### Films that contain mercury: ionisation energy, surface energy, mean nearest-neighbour distance and minimum direct gap

I ran 9 films that contain mercury through VASP at the PBEsol level. The table gives their ionisation energy, surface energy, mean nearest-neighbour distance and minimum direct gap.

```
crystal           crystal structure    film  ionisation energy (eV)  surface energy (J/m²)  mean nearest-neighbour distance (Å)  minimum direct gap (eV)
Cd2HgF6(100)                   Immm   3.8 Å                   7.805                    0.4                               2.2620                      2.5
Mg2ZnHgSe4(010)                  Cm   4.2 Å                   6.065                    0.3                               2.4477                      2.3
Cd2HgSeS2(11-20)               P3m1   4.2 Å                   5.723                    0.3                               2.4773                      1.7
HgSe(110)               zinc blende   4.3 Å                   5.325                    0.2                               2.5776                      1.1
Hg3Te2Se(100)                 I-4m2   6.8 Å                   4.960                    0.2                               2.7064                      0.6
HgCdTe2(11-20)                  R3m   9.2 Å                   5.079                    0.2                               2.7672                      0.9
MgHg4Te5(100)                 I-4m2   6.9 Å                   4.914                    0.2                               2.7708                      0.8
KHgS(001)                      C2/m  14.2 Å                   3.053                    0.2                               2.8181                      1.2
HgPb3Te3Se(010)                Amm2  18.2 Å                   4.612                    0.4                               2.8671                      0.6
```

Group the crystals by whether they contain tellurium. The 4 that do have a mean minimum direct gap of 0.7 eV. The others come to 1.8 eV. Crystals with a larger minimum direct gap mostly have a smaller mean nearest-neighbour distance. It's a tendency, not a rule. Compare KHgS(001) with Hg3Te2Se(100). KHgS(001) has a larger minimum direct gap (1.2 eV against 0.6 eV). Its mean nearest-neighbour distance, though, is larger: 2.8181 Å against 2.7064 Å.